Crystals of space group P4/mbm: Debye temperature and Young's modulus

The data set covers 10 crystals of space group P4/mbm. For each crystal it gives Debye temperature and Young's modulus, calculated with MACE-MPA-0 using MACE.

| crystal | elastic Debye temperature (K) | Young's modulus (GPa) |
|---|---|---|
| Nb2MnB2 | 681.50 | 413.44 |
| La2Cu2Ag | 189.02 | 50.86 |
| HfPbO3 | 397.51 | 218.48 |
| NbRuPb2O6 | 338.85 | 136.14 |
| Sr2TiRuO6 | 494.14 | 174.56 |
| ScAlO3 | 828.94 | 296.29 |
| SrHfO3 | 495.36 | 241.67 |
| NaSbO3 | 608.17 | 232.55 |
| SrZrO3 | 554.46 | 217.65 |
| MnCr2B2 | 837.09 | 455.59 |

The Debye temperature ranges from 189.02 K for La2Cu2Ag to 837.09 K for MnCr2B2. Where the Young's modulus is higher, the Debye temperature is usually higher too. Nb2MnB2 and ScAlO3 are one exception to this. The Young's modulus of Nb2MnB2 is higher (413.44 GPa against 296.29 GPa). Its Debye temperature is lower (681.50 K against 828.94 K).